Here are the calculated Young's modulus, formation energy and longitudinal speed of sound for 13 crystals of three elements, obtained with PET-MAD-S 1.6 in UPET 0.3.1.

| crystal | Young's modulus (GPa) | formation energy (eV/atom) | longitudinal speed of sound (km/s) |
|---|---|---|---|
| Zr2Hf3N5 (R-3m) | 326.97 | -1.94 | 6.0 |
| CaPdBr6 (R-3) | 32.14 | -1.12 | 3.1 |
| Cd5TeSe4 (I-4m2) | 42.04 | -0.72 | 3.5 |
| Ca3LaSn2 (P-3m1) | 64.53 | -0.72 | 4.1 |
| Al5As3P2 (R3m) | 106.38 | -0.66 | 6.3 |
| LaIn2Sn (P4/mmm) | 63.69 | -0.62 | 3.2 |
| NbVC2 (P4/mmm) | 381.91 | -0.57 | 8.2 |
| W2MoSi6 (C222) | 357.09 | -0.30 | 6.7 |
| W2MoN3 (P-62c) | 340.82 | -0.27 | 6.0 |
| SnAs2S4 (Pnma) | 21.17 | -0.23 | 2.6 |
| TaNb5Sb6 (Cm) | 131.76 | -0.16 | 4.5 |
| InAuSb2 (P3m1) | 19.21 | 0.03 | 2.9 |
| Si2GeSn5 (I-42m) | 64.63 | 0.11 | 4.1 |

Crystals with a higher Young's modulus mostly have a higher longitudinal speed of sound as well, though not without exceptions. Zr2Hf3N5 and Al5As3P2 go against this. The Young's modulus of Zr2Hf3N5 is higher (326.97 GPa against 106.38 GPa), but its longitudinal speed of sound is lower (6.0 km/s against 6.3 km/s). Averaged over the 4 crystals that contain tin, the Young's modulus is 53.50 GPa, against 193.15 GPa for the rest.